**The minimum optical phonon frequency and elastic constant C33 of crystals that contain aluminium**

In this example, CP2K and PBEsol were used to calculate the minimum optical phonon frequency and elastic constant C33 for 7 crystals that contain aluminium, and the results are collected in the table below. Strictly speaking, the mean atomic mass is not a result of these calculations but a value that follows from the formula.

| crystal | structure | min. optical phonon at Γ (cm⁻¹) | mean atomic mass (u) | C33 (GPa) |
|---|---|---|---|---|
| TaAl3 | I4/mmm | 165 | 65.5 | 284.4 |
| AlPN2 | R3m | 29 | 21.5 | 326.7 |
| AlCd2AuSe4 | I-42m | 17 | 95.6 | 72.6 |
| Al2CS | R3m | 146 | 24.5 | 169.6 |
| AlInBiP | R3m | 40 | 95.4 | 97.8 |
| AlInSbP | P3m1 | 46 | 73.6 | 114.9 |
| Al2CoRu | P4/mmm | 183 | 53.5 | 334.6 |

Next, compare elastic constant C33 and mean atomic mass. In this table, a higher elastic constant C33 usually goes along with a lower mean atomic mass. Looking closely, TaAl3 and Al2CS do not fit the pattern. The elastic constant C33 is 284.4 GPa for TaAl3 and 169.6 GPa for Al2CS, while the mean atomic mass is 65.5 u for TaAl3 and 24.5 u for Al2CS, so the mean atomic mass of TaAl3 is higher.

Calculations of this kind do not tell us whether all of these crystals can be made, and some of them exist only on paper.